### A comparison of volume per atom and density across crystals that contain tellurium

For this report I calculated the volume per atom and density of 14 crystals that contain tellurium, using PET-MAD-S 1.6 in UPET 0.3.1, and the results are gathered in the table below. It should be said that the mean atomic mass is taken from the formula and is not an output of the calculations.

| crystal | volume per atom (Å³) | mean atomic mass (u) | density (g/cm³) |
|---|---|---|---|
| CdPbTe2 (Imma) | 31.61 | 143.70 | 7.5 |
| CdHgTeSe (P3m1) | 32.30 | 129.89 | 6.7 |
| Bi2TeS2 (I4_1md) | 34.66 | 121.94 | 5.8 |
| Ge2Pb2TeSe3 (Cm) | 29.62 | 115.52 | 6.5 |
| Zn2CdTe3 (P3m1) | 30.65 | 104.33 | 5.7 |
| AlGaAg2Te4 (P3m1) | 31.34 | 102.86 | 5.4 |
| Cd2TeS (P4/mmm) | 24.35 | 96.12 | 6.6 |
| MgZn3Te4 (I-42m) | 29.73 | 91.36 | 5.1 |
| Ga2TeSe (P4/mmm) | 23.12 | 86.50 | 6.2 |
| HfTeH2 (P4/mmm) | 21.11 | 77.03 | 6.1 |
| Mg5Te4S (R3m) | 31.29 | 66.40 | 3.5 |
| Zn4CdTeS4 (Cm) | 22.39 | 62.98 | 4.7 |
| MoTe2S9 (Cmmm) | 27.97 | 53.31 | 3.2 |
| WMo2TeO12 (P4) | 13.18 | 43.46 | 5.5 |

Of the crystals in the table, Bi2TeS2 has the largest volume per atom (34.66 Å³) and WMo2TeO12 has the smallest volume per atom (13.18 Å³). Broadly speaking, the mean atomic mass and the volume per atom rise together, though there are some exceptions. Cd2TeS goes against this. Its mean atomic mass is higher than that of Mg5Te4S (96.12 u against 66.40 u), yet its volume per atom is smaller (24.35 Å³ against 31.29 Å³).

This type of calculation does not establish that every crystal listed can be made. Some of them exist only on paper.